### Crystals that contain silicon: band gaps

This table brings together 10 crystals that contain silicon and their band gaps. The numbers come from PBE calculations run in Quantum ESPRESSO. The structures used here come from an earlier relaxation with PBEsol. We did not calculate the mean atomic mass. It is simply worked out from the chemical formula.

<table>
<tr><th>crystal</th><th>structure</th><th>mean atomic mass (u)</th><th>band gap (eV)</th></tr>
<tr><td>MgZnSiSnO6</td><td>R3</td><td>33.2</td><td>2.7</td></tr>
<tr><td>TiSiSb2O</td><td>Cm</td><td>67.1</td><td>0.0</td></tr>
<tr><td>Pt2Si3</td><td>P6_3/mmc</td><td>94.9</td><td>0.0</td></tr>
<tr><td>Co2Pd2PtSi5</td><td>P4mm</td><td>66.6</td><td>0.0</td></tr>
<tr><td>Si3N4</td><td>P31c</td><td>20.0</td><td>4.7</td></tr>
<tr><td>HfSi5C6</td><td>P3m1</td><td>32.6</td><td>1.1</td></tr>
<tr><td>Si2GeN4</td><td>P2_1/m</td><td>26.4</td><td>3.7</td></tr>
<tr><td>HfTiWMoSi4</td><td>Pmm2</td><td>77.3</td><td>0.0</td></tr>
<tr><td>CoIrRu2Si8</td><td>R3m</td><td>56.5</td><td>0.0</td></tr>
<tr><td>Si9Sn</td><td>I-4m2</td><td>37.1</td><td>0.3</td></tr>
</table>

On the whole, crystals with a higher mean atomic mass have a smaller band gap, though not every pair follows this. Not all crystals follow this pattern. The mean atomic mass is higher for MgZnSiSnO6 (33.2 u) than for HfSi5C6 (32.6 u), whereas the band gap of MgZnSiSnO6 (2.7 eV) is larger than that of HfSi5C6 (1.1 eV).